Table of Poisson's ratio and elastic constant C11 for crystals of space group R3 that contain germanium

Each row holds one of 10 crystals of space group R3 that contain germanium. The columns give Poisson's ratio and elastic constant C11. The values come from calculations with SevenNet-l3i5 in SevenNet 0.13.0.

| crystal | Poisson's ratio | C11 (GPa) |
|---|---|---|
| MgZnGe2O6 | 0.309 | 316.27 |
| Mg2HfGeO6 | 0.276 | 289.99 |
| MgZnGeSnO6 | 0.312 | 278.73 |
| MgCdGeSnO6 | 0.306 | 272.37 |
| MgHgGeSnO6 | 0.323 | 265.62 |
| Ru4SiGe3 | 0.348 | 237.03 |
| Co3IrSi3Ge | 0.336 | 236.67 |
| Ru4Si3Ge | 0.328 | 233.41 |
| Ni4Si3Ge | 0.416 | 219.73 |
| In2GeSnO6 | 0.344 | 213.60 |

The Poisson's ratio ranges from 0.276 for Mg2HfGeO6 to 0.416 for Ni4Si3Ge. Crystals with a higher Poisson's ratio mostly have a lower elastic constant C11. The rule has exceptions.

The tendency fails for Ru4SiGe3 and Ru4Si3Ge. The Poisson's ratio is 0.348 for Ru4SiGe3 and 0.328 for Ru4Si3Ge. The elastic constant C11 is 237.03 GPa for Ru4SiGe3 and 233.41 GPa for Ru4Si3Ge, so that of Ru4SiGe3 is higher. Split the table by whether the crystals contain magnesium. The 5 that do have a mean Poisson's ratio of 0.305. The others have a mean of 0.354. Along MgZnGeSnO6 0.312, MgCdGeSnO6 0.306, MgHgGeSnO6 0.323, one element moves down its group. The Poisson's ratio goes up at some steps and down at others.